Using SIESTA 5.4.2 at the optB88-vdW level, we computed the effective electron mass and volume per atom of 9 crystals that contain zirconium. The table collects these results. The mean atomic mass is included for comparison. It is taken from the formula and does not depend on the calculations.

| crystal | structure | electron mass (mₑ) | mean atomic mass (u) | volume per atom (Å³) |
|---|---|---|---|---|
| BaZrO3 | cubic perovskite | 0.50 | 55.31 | 15.11 |
| Sr2ZrHfO6 | C2/m | 0.61 | 54.09 | 14.01 |
| Zr3HfO8 | Pmmm | 0.84 | 48.35 | 11.17 |
| BaNaZrTaO6 | F-43m | 0.47 | 52.85 | 13.91 |
| ZrHfPb2O6 | Pmm2 | 0.32 | 78.01 | 14.65 |
| Sr2ZrSnO6 | I4/m | 0.47 | 48.12 | 14.01 |
| Ba2ZrTiO6 | P4mm | 0.63 | 50.97 | 14.18 |
| ZrTiSe3S3 | Pm | 0.50 | 59.02 | 22.03 |
| Ba2ZrPbO6 | I4/m | 0.34 | 66.91 | 15.77 |

The volume per atom ranges from 11.17 Å³ for Zr3HfO8 to 22.03 Å³ for ZrTiSe3S3. Compare the volume per atom with the mean atomic mass: where one is larger, the other is usually higher too.

A counterexample is found in ZrTiSe3S3 and ZrHfPb2O6: 22.03 Å³ against 14.65 Å³ in volume per atom, so ZrTiSe3S3 has the larger volume per atom, but 59.02 u against 78.01 u in mean atomic mass, so its mean atomic mass is lower. Split the table into the 3 crystals that contain hafnium and the rest. The mean volume per atom is 13.28 Å³ in the first group and 15.84 Å³ in the second. Whether all of these crystals can be made is not something these calculations can show, and some of them exist only on paper.